For 8 crystals of two elements we computed the density of states near the Fermi level and Fermi velocity with LDA in Quantum ESPRESSO, and the results are collected in the table. Before these calculations, the structures had already been relaxed with rev-vdW-DF2. The mean atomic mass is not a calculated property here. It is taken straight from the composition given by the formula.

| crystal | DOS within 0.2 eV of the Fermi level (states/eV per atom) | mean atomic mass (u) | mean Fermi velocity (×10⁵ m/s) |
|---|---|---|---|
| SiGe (R-3m) | 0.5 | 50.4 | 11.070 |
| SnC (rock salt) | 0.4 | 65.4 | 6.972 |
| FeSe (rock salt) | 1.9 | 67.4 | 2.529 |
| WS2 (R-3m) | 0.3 | 82.7 | 4.521 |
| NiTe (R-3m) | 0.6 | 93.1 | 5.861 |
| SnSe (NiAs type) | 0.2 | 98.8 | 6.178 |
| PdTe (R-3m) | 0.5 | 117.0 | 7.379 |
| PtTe (R-3m) | 0.5 | 161.3 | 7.638 |

Among these crystals, FeSe has the lowest Fermi velocity, 2.529 ×10⁵ m/s, while SiGe has the highest Fermi velocity, 11.070 ×10⁵ m/s. Taken side by side, the density of states near the Fermi level and the Fermi velocity of these crystals scatter without a clear pattern. In NiTe 5.861 ×10⁵ m/s, PdTe 7.379 ×10⁵ m/s, PtTe 7.638 ×10⁵ m/s a single element steps down its group while the rest stays the same. The Fermi velocity rises steadily along this series.